**Results for crystals that contain indium: band gaps**

Collected below are the band gaps of 11 crystals that contain indium, obtained from PBEsol calculations carried out with ABINIT 10.8.3. As for the mean atomic mass, it follows from the formula alone and is not a product of the calculations.

<table>
<tr><th>crystal</th><th>mean atomic mass (u)</th><th>band gap (eV)</th></tr>
<tr><td>GaIn4Sb3As2 (Cm)</td><td>104.41</td><td>0.000</td></tr>
<tr><td>InSi (rock salt)</td><td>71.45</td><td>0.000</td></tr>
<tr><td>Ti2InN (P6_3/mmc)</td><td>56.14</td><td>0.000</td></tr>
<tr><td>GaIn (CsCl type)</td><td>92.27</td><td>0.000</td></tr>
<tr><td>Ti4AlInN2 (P-6m2)</td><td>45.16</td><td>0.000</td></tr>
<tr><td>Sc3AlInN5 (I4mm)</td><td>34.67</td><td>0.290</td></tr>
<tr><td>Sc2InN3 (P-3m1)</td><td>41.13</td><td>0.980</td></tr>
<tr><td>Zn2GaInO5 (P6_3/mmc)</td><td>43.92</td><td>1.207</td></tr>
<tr><td>Al2GaIn2P5 (Cm)</td><td>50.82</td><td>1.461</td></tr>
<tr><td>Y2Al3GaIn2O12 (R3)</td><td>37.51</td><td>3.178</td></tr>
<tr><td>ScAl2InO6 (Cm)</td><td>30.97</td><td>3.360</td></tr>
</table>

Where the mean atomic mass is higher, the band gap is usually smaller. Counter to this trend, the mean atomic mass of Al2GaIn2P5 (50.82 u) is higher than that of Sc3AlInN5 (34.67 u), and yet the band gap of Al2GaIn2P5 (1.461 eV) is larger than that of Sc3AlInN5 (0.290 eV).

Band gaps calculated with PBEsol are usually smaller than measured ones.